Using GPAW 26.7.0 at the r2SCAN+D3(BJ) level, we computed the Fermi velocity, volume per atom and density of states near the Fermi level of 8 crystals of space group Pm-3m. The table collects these results.

| crystal | mean Fermi velocity (×10⁵ m/s) | volume per atom (Å³) | DOS within 0.2 eV of the Fermi level (states/eV per atom) |
|---|---|---|---|
| Te | 15.90 | 31.546 | 0.547 |
| Sb | 16.52 | 28.759 | 0.442 |
| Sn | 13.61 | 27.998 | 0.526 |
| In | 14.43 | 27.172 | 0.503 |
| Se | 16.82 | 21.795 | 0.458 |
| As | 17.21 | 19.429 | 0.371 |
| Si | 13.83 | 15.911 | 0.398 |
| P | 16.54 | 14.164 | 0.292 |

The volume per atom ranges from 14.164 Å³ for P to 31.546 Å³ for Te. Crystals with a larger volume per atom mostly have a higher density of states near the Fermi level as well, although this is a tendency rather than a strict rule. The tendency does not hold for Sb and In. The volume per atom of Sb is larger, 28.759 Å³ against 27.172 Å³, but its density of states near the Fermi level, 0.442 states/eV per atom, is lower than that of In, 0.503 states/eV per atom.